### Table of volume per atom, bulk modulus, elastic constant C13 and transverse speed of sound: crystals that contain platinum

The table lists 10 crystals that contain platinum with their volume per atom, bulk modulus, elastic constant C13 and transverse speed of sound, all calculated with MACE-MPA-0 in MACE 0.3.16.

| crystal | volume per atom (Å³) | bulk modulus (GPa) | C13 (GPa) | transverse speed of sound (km/s) |
|---|---|---|---|---|
| PtRu5 (P-6m2) | 14.137 | 322.77 | 179.92 | 3.57 |
| CoPt (WC type) | 13.708 | 231.20 | 142.39 | 2.47 |
| Pt4SbAs7 (R3) | 19.066 | 128.92 | 91.74 | 2.47 |
| TiAlPt2 (P4/mmm) | 14.896 | 201.03 | 167.83 | 2.43 |
| CuPt8 (I4/mmm) | 15.272 | 241.68 | 213.44 | 1.79 |
| PtSb (NiAs type) | 21.469 | 120.30 | 83.47 | 1.59 |
| FePdPt2 (P4/mmm) | 14.899 | 219.32 | 171.82 | 2.45 |
| PtMo2 (R32) | 15.259 | 250.85 | 166.18 | 2.46 |
| ZrPtGe2 (P4/nmm) | 17.653 | 137.23 | 95.13 | 2.70 |
| GdPtSn2 (P4/mmm) | 22.622 | 81.75 | 65.91 | 1.69 |

The highest elastic constant C13 in the set belongs to CuPt8 at 213.44 GPa, the lowest to GdPtSn2 at 65.91 GPa. Sorting by bulk modulus roughly sorts by elastic constant C13 as well, in the same direction. One case against the tendency: CoPt has a bulk modulus of 231.20 GPa and TiAlPt2 one of 201.03 GPa, but the elastic constant C13 of CoPt (142.39 GPa) is lower than that of TiAlPt2 (167.83 GPa).